# Calculated lattice parameter c, mean nearest-neighbour distance and density for crystals with the hcp structure

For 16 crystals with the hcp structure we computed the lattice parameter c, mean nearest-neighbour distance and density with r2SCAN+rVV10 in VASP 6.6.1, and the results are collected in the table.

| crystal | c (Å) | mean nearest-neighbour distance (Å) | density (g/cm³) |
|---|---|---|---|
| Yb | 6.290 | 3.793 | 7.336 |
| Lu | 5.416 | 3.378 | 10.121 |
| Zr | 5.139 | 3.177 | 6.499 |
| Mg | 5.134 | 3.153 | 1.807 |
| Ag | 4.728 | 2.888 | 10.492 |
| Ti | 4.627 | 2.866 | 4.620 |
| Nb | 5.211 | 2.853 | 8.400 |
| Pt | 4.746 | 2.732 | 21.120 |
| Os | 4.318 | 2.675 | 22.569 |
| Rh | 4.343 | 2.672 | 12.482 |
| Ru | 4.263 | 2.641 | 12.470 |
| Si | 4.596 | 2.617 | 3.421 |
| Cu | 4.115 | 2.522 | 9.283 |
| Ni | 4.061 | 2.438 | 9.323 |
| Fe | 3.839 | 2.377 | 9.451 |
| Be | 3.572 | 2.213 | 1.891 |

If you compare two crystals from the table, the one with the larger mean nearest-neighbour distance usually also has the larger lattice parameter c. An example that breaks the trend is Mg, which has a larger mean nearest-neighbour distance than Nb (3.153 Å and 2.853 Å) but a lattice parameter c that is smaller (5.134 Å and 5.211 Å). The largest mean nearest-neighbour distance belongs to Yb (3.793 Å), the smallest mean nearest-neighbour distance to Be (2.213 Å).